**Net spin moment per atom, mean nearest-neighbour distance and degree of spin polarisation near the Fermi level of crystals of space group P-4m2**

The table below lists the net spin moment per atom, mean nearest-neighbour distance and degree of spin polarisation near the Fermi level of 9 crystals of space group P-4m2, all calculated with PBEsol in VASP.

| crystal | net moment per atom (μB) | mean nearest-neighbour distance (Å) | degree of spin polarisation (%) |
|---|---|---|---|
| Gd2AuSb4 | 2.0 | 2.9418 | 17.26 |
| Ca2FeMoSi2 | 0.4 | 2.6394 | 24.10 |
| Hf2CoNi3Si4 | 0.0 | 2.3600 | 3.26 |
| Fe2Co3Pd3 | 1.5 | 2.5455 | 62.42 |
| MnFeNi3Ir3 | 0.7 | 2.5503 | 8.22 |
| Gd2AuAs4 | 2.0 | 2.7271 | 8.75 |
| Co3Ni3Cu2 | 0.8 | 2.4596 | 73.75 |
| Gd2AuBi4 | 2.0 | 3.0247 | 17.79 |
| Co3Pd3PtW | 0.4 | 2.5797 | 51.94 |

Comparing degree of spin polarisation near the Fermi level with net spin moment per atom, we find no clear relation between the two in this table. The mean degree of spin polarisation near the Fermi level is 47.84 % for the 4 crystals that contain cobalt and 15.22 % for those that do not.